Formation energy and net spin moment per atom across crystals that contain vanadium

Here we report the formation energy and net spin moment per atom for 20 crystals that contain vanadium, all calculated with r2SCAN using VASP.

```
crystal     structure  formation energy (eV/atom)  net moment per atom (μB)
VBe12          I4/mmm                      -0.115                       0.0
Ti3VO8           C222                      -3.166                       0.1
HfTi2VO8         Imm2                      -3.283                       0.1
Ca2TiVO6       P4/mmm                      -3.220                       0.1
LiV2O5           Pmmn                      -2.570                       0.1
NaV2O5           Cmcm                      -2.554                       0.1
VAg2PbO4        P-6m2                      -0.964                       0.1
LiV2O5           Pnma                      -2.628                       0.1
NbVSn2O8         Immm                      -2.369                       0.2
Li6VBr8         Fm-3m                      -1.764                       0.2
HfVC             P3m1                      -0.572                       0.2
Ti2VWO8          Cmm2                      -2.888                       0.2
TiNbV2O8         P2/m                      -2.909                       0.2
HfV3O8           C2/m                      -2.922                       0.2
VPt4Ge          P-6m2                      -0.317                       0.3
VO2          P4_2/mnm                      -2.667                       0.3
Zr3V2MoSi3       Amm2                      -0.732                       0.4
VF3              R-3c                      -3.285                       0.5
V4GaTe8         F-43m                      -0.525                       0.5
Cs2V2I3Br3      P-6m2                      -1.560                       0.6
```

In these data, the formation energy does not follow the net spin moment per atom in any clear way. The mean formation energy is -2.678 eV/atom among the 12 crystals that contain oxygen and -1.109 eV/atom among the others. The table's highest formation energy belongs to VBe12 (-0.115 eV/atom), its lowest to VF3 (-3.285 eV/atom).

Calculations of this kind cannot tell whether every crystal here can be made. Some of them exist only on paper.